This entry covers 13 crystals with the fluorite structure. Their elastic constant C44, formation energy and lattice parameter a were calculated with PBEsol, using VASP.

\begin{tabular}{lrrr}
\hline
crystal & C44 (GPa) & formation energy (eV/atom) & a (Å) \\
\hline
CaF2 & 33.5 & -3.9667 & 5.4266 \\
SrF2 & 31.8 & -3.9638 & 5.7675 \\
SrCl2 & 10.1 & -2.5544 & 6.9167 \\
CaCl2 & 6.9 & -2.4219 & 6.6307 \\
PbF2 & 22.5 & -2.3621 & 5.8929 \\
SrBr2 & 6.6 & -2.2849 & 7.3112 \\
PbCl2 & 8.4 & -1.1820 & 6.9222 \\
ScH2 & 82.6 & -0.7583 & 4.7283 \\
CaH2 & 30.3 & -0.5770 & 5.3676 \\
PtPb2 & 10.4 & -0.1548 & 6.7079 \\
TiAl2 & 8.2 & 0.2761 & 6.1474 \\
NiCu2 & 12.9 & 0.4923 & 5.3934 \\
CoAg2 & 11.7 & 0.7767 & 5.8988 \\
\hline
\end{tabular}

These data show no clear trend of elastic constant C44 with formation energy.